For this exercise I calculated the mean nearest-neighbour distance and density of states near the Fermi level of 15 crystals that contain germanium with OFR2, running VASP, and collected the results in the table below.

| crystal | structure | mean nearest-neighbour distance (Å) | DOS within 0.2 eV of the Fermi level (states/eV per atom) |
|---|---|---|---|
| Cu3Ge | I4/mmm | 2.582 | 0.256 |
| NbGe2 | P6_222 | 2.658 | 0.398 |
| TaWSi2Ge2 | Amm2 | 2.669 | 0.252 |
| Zr3Ti3SiGe2 | P-62m | 2.668 | 0.602 |
| BaIn2AuGe | I4mm | 2.832 | 0.323 |
| WMoSi2Ge2 | Amm2 | 2.619 | 0.118 |
| PdPtSiGe | Pmn2_1 | 2.446 | 0.254 |
| AlCo2Ge2 | P-3m1 | 2.370 | 0.378 |
| NiPtSiGe | Pmn2_1 | 2.366 | 0.289 |
| Ti3Ta3SiGe2 | P-62m | 2.578 | 0.802 |
| NiGe | Pnma | 2.320 | 0.310 |
| NbGe2 | I4/mmm | 2.758 | 0.308 |
| CdAu2GeTe4 | I-42m | 2.682 | 0.102 |
| BaAuSi2Ge | I4mm | 2.707 | 0.236 |
| BaAl2AuGe | I4mm | 2.741 | 0.296 |

Among these crystals, knowing the mean nearest-neighbour distance tells me little about the density of states near the Fermi level.